For 6 films with (100) faces, the table lists the electron affinity, ionisation energy and band gap as computed with PBE. I ran all calculations in Quantum ESPRESSO 7.5. Before these calculations, I relaxed the crystal structures with a different method, r2SCAN.

| crystal | crystal structure | film | electron affinity (eV) | ionisation energy (eV) | band gap (eV) |
|---|---|---|---|---|---|
| NaNO2(100) | Imm2 | 8.9 Å | 3.16 | 5.4 | 2.253 |
| AlInP2(100) | Pmn2_1 | 8.0 Å | 3.71 | 5.6 | 1.933 |
| ZrSeO(100) | P4/nmm | 7.3 Å | 3.90 | 5.1 | 1.186 |
| ZrSiGe2O8(100) | Cmmm | 9.3 Å | 5.74 | 6.8 | 1.097 |
| In2O3(100) | C2/m | 5.8 Å | 5.44 | 6.3 | 0.820 |
| Pb4TeSeS2(100) | C2/m | 7.0 Å | 4.71 | 5.2 | 0.487 |

As a rule, though not without exceptions, the crystals with a larger electron affinity are those whose band gap is smaller. Compare ZrSiGe2O8(100) and Pb4TeSeS2(100). The electron affinity of ZrSiGe2O8(100) is larger (5.74 eV against 4.71 eV), but its band gap is larger (1.097 eV against 0.487 eV), contrary to the tendency.